The table below lists the formation energy and transverse speed of sound of 13 crystals of three elements, all calculated with SevenNet-l3i5 in SevenNet 0.13.0.

```
crystal          structure  formation energy (eV/atom)  transverse speed of sound (km/s)
Ti7NbN8               C2/m                       -1.67                             4.829
BaZrO3    cubic perovskite                       -3.23                             3.853
HfNbC2               P-3m1                       -0.37                             3.766
ZrTiO2                 P-6                       -2.49                             3.686
Zr2HfN3             I4/mmm                       -1.75                             3.644
ZrCr3N4               R-3m                       -0.72                             3.359
TiMoSi2             Pmn2_1                       -0.58                             3.321
Cr2AlAs               P2_1                       -0.08                             3.058
Mn2InB2               Cmmm                       -0.21                             2.805
Sc6GaTe2             P-62m                       -0.74                             2.240
In3As2P              I-4m2                       -0.23                             2.213
Ga3InSb4             P-43m                       -0.13                             1.746
FeSnPb                Ima2                        0.21                             1.330
```

Of all the crystals in the table, FeSnPb has the highest formation energy, 0.21 eV/atom, and BaZrO3 the lowest, -3.23 eV/atom. On the whole, the transverse speed of sound is lower where the formation energy is higher. This is a tendency, not a strict law. One departure from the rule is found in HfNbC2, whose formation energy of -0.37 eV/atom is higher than the -0.74 eV/atom of Sc6GaTe2, while its transverse speed of sound of 3.766 km/s is higher than the 2.240 km/s of Sc6GaTe2.